## Crystals of space group P1: band gap and formation energy

In this exercise we look at 9 crystals of space group P1. Their band gap and formation energy were calculated with PBEsol, using Quantum ESPRESSO, and are listed in the table. Compared with measurement, band gaps from PBEsol are usually too small.

| crystal | band gap (eV) | formation energy (eV/atom) |
|---|---|---|
| Si3GeN4O2 | 4.2 | -1.486 |
| ZrSiGe2O8 | 4.2 | -2.331 |
| ScAl6Ga4InN12 | 2.7 | -1.068 |
| NaLiLa2Ti4O12 | 2.3 | -3.147 |
| LiMg2Ag3C4O12 | 1.7 | -1.508 |
| Al3GaIn8P12 | 1.1 | -0.302 |
| Ga4InAs2P3 | 1.0 | -0.327 |
| AuPtGe5Sn3 | 0.0 | -0.102 |
| In10Sb3As6P | 0.0 | -0.148 |

A larger band gap mostly goes with a lower formation energy in this table. Compare Si3GeN4O2 with NaLiLa2Ti4O12. The band gap of Si3GeN4O2 is larger (4.2 eV against 2.3 eV), while its formation energy is higher (-1.486 eV/atom against -3.147 eV/atom).

Another case to look at is ScAl6Ga4InN12 compared with LiMg2Ag3C4O12. Although ScAl6Ga4InN12 has the larger band gap of the two, at 2.7 eV against 1.7 eV, its formation energy is higher: -1.068 eV/atom for ScAl6Ga4InN12, -1.508 eV/atom for LiMg2Ag3C4O12. The 4 crystals that contain oxygen have a mean band gap of 3.1 eV. For the others, the mean is 1.0 eV.